The table below lists the Fermi velocity and density of states near the Fermi level of 7 crystals with the fcc structure, as calculated with rSCAN in Quantum ESPRESSO. Prior to these calculations, the structures had been relaxed using r2SCAN.

| crystal | mean Fermi velocity (×10⁵ m/s) | DOS within 0.2 eV of the Fermi level (states/eV per atom) |
|---|---|---|
| Cs | 5.876 | 1.2 |
| Hf | 4.592 | 1.4 |
| Pt | 4.352 | 1.8 |
| Cu | 11.795 | 0.3 |
| W | 4.798 | 1.3 |
| Ag | 14.722 | 0.3 |
| La | 4.175 | 1.7 |

An inverse relation between Fermi velocity and density of states near the Fermi level is observed: a higher Fermi velocity mostly goes with a lower density of states near the Fermi level. A counterexample is Pt, whose Fermi velocity (4.352 ×10⁵ m/s) is higher than that of La (4.175 ×10⁵ m/s) but whose density of states near the Fermi level (1.8 states/eV per atom) is higher than the value for La (1.7 states/eV per atom).